### Crystals that contain cobalt: bulk modulus and Young's modulus

For 10 crystals that contain cobalt, bulk modulus and Young's modulus were computed with PET-OMat-S, using UPET 0.3.1, and are collected below. Mean atomic mass comes from the chemical formula, not from the calculations.

```
crystal      structure  mean atomic mass (u)  bulk modulus (GPa)  Young's modulus (GPa)
Co2Ni3PdRu2       Pmm2                    75                 190                    226
TaCo7           P4/mmm                    74                 190                    255
CoCu5Ag2          P3m1                    74                 127                    111
FeCo2Pd          P-6m2                    70                 159                    134
Fe3Co4Ni          Amm2                    58                  61                    164
AlGaFe4Co6      I4/mmm                    56                 173                    216
Li4In2CoPd         R3m                    53                  58                     60
MnAlCo2         P4/mmm                    50                 184                    248
CaFeCoP2         I-4m2                    43                  69                    137
FeCo3B2           Fmm2                    42                 251                    308
```

There is a general tendency for a higher bulk modulus to come with a higher Young's modulus. Compared with Fe3Co4Ni, CoCu5Ag2 has a higher bulk modulus, 127 GPa against 61 GPa, and nevertheless a lower Young's modulus, 111 GPa against 164 GPa.